Crystals that contain silver and their calculated bulk modulus, longitudinal speed of sound and shear modulus

Calculated values of bulk modulus, longitudinal speed of sound and shear modulus are given below for 8 crystals that contain silver. All were obtained with EAM using LAMMPS.

```
crystal,structure,bulk modulus (GPa),longitudinal speed of sound (km/s),shear modulus (GPa)
AgMo3,Pm-3n,249.45,6.360,113.5
AgMo,CsCl type,218.39,5.602,78.7
Fe2Co3Ag3,P4mm,138.37,4.691,49.1
AgAuPt2,P2/m,208.98,3.826,46.8
Cu3AgPt2,Amm2,157.95,3.908,45.9
Fe2CoAg,Pmmm,125.32,4.518,39.9
Cu2AgAu,Pmm2,132.73,3.812,33.1
Co2Cu4Ag,C2/m,120.55,4.239,30.8
```

Crystals with a higher bulk modulus tend to have a higher shear modulus as well. This tendency is not followed by AgAuPt2 and Fe2Co3Ag3. Although AgAuPt2 has the higher bulk modulus (208.98 GPa against 138.37 GPa), its shear modulus is lower (46.8 GPa against 49.1 GPa). Averaged over the 3 crystals that contain cobalt, the bulk modulus is 128.08 GPa. For the other crystals the average is 193.50 GPa. The bulk modulus ranges from 120.55 GPa for Co2Cu4Ag to 249.45 GPa for AgMo3.